Ionisation energy, band gap and electron affinity of films that contain cadmium

The table below lists ionisation energy, band gap and electron affinity for 15 films that contain cadmium. These are calculated values, obtained with LDA using GPAW. All structures used here come from an earlier relaxation with PBE.

| crystal | crystal structure | film | ionisation energy (eV) | band gap (eV) | electron affinity (eV) |
|---|---|---|---|---|---|
| CdZnS2(11-20) | P3m1 | 8.0 Å | 6.4 | 1.910 | 4.45 |
| CdS(110) | zinc blende | 8.4 Å | 6.2 | 1.463 | 4.76 |
| Zn2CdSe2S(010) | Cm | 6.1 Å | 6.0 | 1.722 | 4.29 |
| Cd2HgSeS2(11-20) | P3m1 | 6.4 Å | 5.9 | 1.195 | 4.74 |
| Cd3TeSeS(010) | Cm | 8.8 Å | 5.9 | 1.281 | 4.59 |
| CdSe(10-10) | wurtzite | 3.8 Å | 5.8 | 1.756 | 4.09 |
| MgCdTe2(11-20) | R3m | 9.3 Å | 5.8 | 1.723 | 4.08 |
| CdHgSeS(11-20) | – | 8 Å, Se at the surface | 5.7 | 0.939 | 4.81 |
| Cd2SeS(11-20) | R-3m | 4.0 Å | 5.6 | 0.972 | 4.61 |
| CdTe(10-10) | wurtzite | 16.2 Å | 5.5 | 0.887 | 4.63 |
| Cd2HgTe3(100) | I-4m2 | 4.7 Å | 5.4 | 1.573 | 3.88 |
| ZnCdHgTe3(010) | Imm2 | 9.2 Å | 5.4 | 0.963 | 4.39 |
| CdSnSb2(11-20) | R3m | 4.7 Å | 5.0 | 0.698 | 4.31 |
| Mg5CdO6(100) | C2/m | 9.2 Å | 4.8 | 0.883 | 3.91 |
| CdSb(001) | Pbca | 13.1 Å | 4.6 | 0.382 | 4.26 |

If you compare band gaps and ionisation energies, the crystals with the larger band gaps mostly also have the higher ionisation energies. CdSe(10-10) and CdS(110) are a case where the trend breaks. Although CdSe(10-10) has the larger band gap, at 1.756 eV versus 1.463 eV, its ionisation energy is lower, at 5.8 eV versus 6.2 eV. Among the crystals, 7 contain sulfur. Their average ionisation energy is 6.0 eV, against 5.3 eV for the rest of the table. Looking at the ionisation energy, the range runs from 4.6 eV for CdSb(001) up to 6.4 eV for CdZnS2(11-20).